# Formation energy and density of states near the Fermi level of crystals that contain indium

The table below lists formation energy and density of states near the Fermi level for 8 crystals that contain indium, calculated with PBE in GPAW.

```
crystal,structure,formation energy (eV/atom),DOS within 0.2 eV of the Fermi level (states/eV per atom)
In4As3P,Cmmm,-0.035,0.569
In2CdSnO6,P-6m2,-1.277,0.101
InNi2Ge,Heusler,-0.041,0.415
GaInTe2,P4/mmm,-0.249,0.471
In2TeS,P4/mmm,-0.092,0.485
Li4InGe,P-6m2,-0.244,0.324
InSbTe2O2,Cmmm,-0.592,0.300
In2Au3Sn,C2/m,-0.101,0.411
```

The highest formation energy in the table is that of In4As3P, at -0.035 eV/atom, and the lowest is that of In2CdSnO6, at -1.277 eV/atom. As a tendency, the crystals whose density of states near the Fermi level is higher also show a higher formation energy. An exception is found in GaInTe2 and In2Au3Sn: the density of states near the Fermi level of GaInTe2 is higher (0.471 states/eV per atom against 0.411 states/eV per atom), but its formation energy of -0.249 eV/atom is lower than the -0.101 eV/atom of In2Au3Sn.